This table collects calculated lattice parameter a and density for 8 crystals of space group Imm2 that contain palladium. The method throughout is EAM, and the program is LAMMPS. The mean atomic mass is given from the formula of each crystal. No calculation of the structure enters it.

\begin{tabular}{lrrr}
\hline
crystal & a (Å) & mean atomic mass (u) & density (g/cm³) \\
\hline
Ni3Pd & 2.5856 & 70.62 & 9.7 \\
Co3Pd & 2.6155 & 70.80 & 9.6 \\
FeNiPd & 2.6314 & 73.65 & 9.7 \\
FeCoPd & 2.6332 & 73.73 & 9.7 \\
Ni2PdPt2 & 2.6624 & 122.79 & 15.3 \\
CoPdPt & 2.6847 & 120.14 & 14.7 \\
PdPt & 3.8892 & 150.75 & 17.0 \\
AuPd & 3.9856 & 151.69 & 15.9 \\
\hline
\end{tabular}

The mean atomic mass and the lattice parameter a tend to go together here. Where the mean atomic mass is higher, the lattice parameter a is mostly larger as well. Ni2PdPt2 and CoPdPt show an exception. The mean atomic mass is higher for Ni2PdPt2 (122.79 u, against 120.14 u for CoPdPt), yet the lattice parameter a of Ni2PdPt2 is smaller: 2.6624 Å against 2.6847 Å. The 3 crystals that contain nickel have a mean lattice parameter a of 2.6265 Å. For the others the mean is 3.1616 Å.